We calculated the mean nearest-neighbour distance and electron affinity of 11 films with (11-20) faces with PBE. The runs were done in VASP. The table below collects the results.

| crystal | crystal structure | film | mean nearest-neighbour distance (Å) | electron affinity (eV) |
|---|---|---|---|---|
| Cs2O(11-20) | R-3m | 10.6 Å | 2.7196 | 1.57 |
| In5AsP4(11-20) | R3m | 4.2 Å | 2.5255 | 3.57 |
| Mg2ZnTe2S(11-20) | P3m1 | 6.5 Å | 2.5456 | 3.60 |
| CdPbTe2(11-20) | R-3m | 4.5 Å | 2.8699 | 3.88 |
| GaAuAsP(11-20) | R3m | 7.8 Å | 2.3694 | 4.60 |
| In2CS(11-20) | R3m | 7.7 Å | 2.2635 | 4.37 |
| CsNaCl2(11-20) | R-3m | 11.1 Å | 2.9339 | 1.44 |
| PbSb2O6(11-20) | P-31m | 5.4 Å | 1.9904 | 4.40 |
| Li2NbSbO6(11-20) | R-3 | 10.4 Å | 1.9369 | 5.02 |
| Ca3Se2S(11-20) | P-6m2 | 4.1 Å | 2.7456 | 2.79 |
| GaIn2SbAs2(11-20) | P3m1 | 6.6 Å | 2.6163 | 4.39 |

The electron affinity spans from 1.44 eV for CsNaCl2(11-20) to 5.02 eV for Li2NbSbO6(11-20). Crystals with a larger mean nearest-neighbour distance tend to have a smaller electron affinity. The trend is not strict. Compare CdPbTe2(11-20) with Cs2O(11-20). The mean nearest-neighbour distance is larger for CdPbTe2(11-20) (2.8699 Å against 2.7196 Å). The electron affinity is larger for CdPbTe2(11-20) (3.88 eV against 1.57 eV). For the 3 crystals that contain antimony, the electron affinity averages 4.60 eV. For the others, it averages 3.23 eV.